### Mean nearest-neighbour distance and Poisson's ratio for a set of crystals of three elements

The mean nearest-neighbour distance and Poisson's ratio in the following table were computed in MACE 0.3.16 with MACE-MPA-0, for 8 crystals of three elements.

| crystal | mean nearest-neighbour distance (Å) | Poisson's ratio |
|---|---|---|
| NdYO3 (P3m1) | 2.3334 | 0.3901 |
| GaInO3 (R3c) | 1.9973 | 0.3077 |
| TaNbO4 (P-42_1m) | 2.0082 | 0.3658 |
| NbSi6C7 (R3m) | 1.9158 | 0.2390 |
| InPbS2 (P4/mmm) | 2.9288 | 0.3306 |
| Zn4TeSe3 (P-43m) | 2.5280 | 0.3048 |
| Ca3AsN (Pm-3m) | 2.5803 | 0.2104 |
| Hf2VNi (P4/mmm) | 2.8017 | 0.3139 |

Comparing the mean nearest-neighbour distance with the Poisson's ratio, there is no clear relation between them for this set of crystals. For the 3 crystals that contain oxygen, the average Poisson's ratio is 0.3545. For all the others it is 0.2797. The lowest Poisson's ratio belongs to Ca3AsN, at 0.2104. The highest belongs to NdYO3, at 0.3901.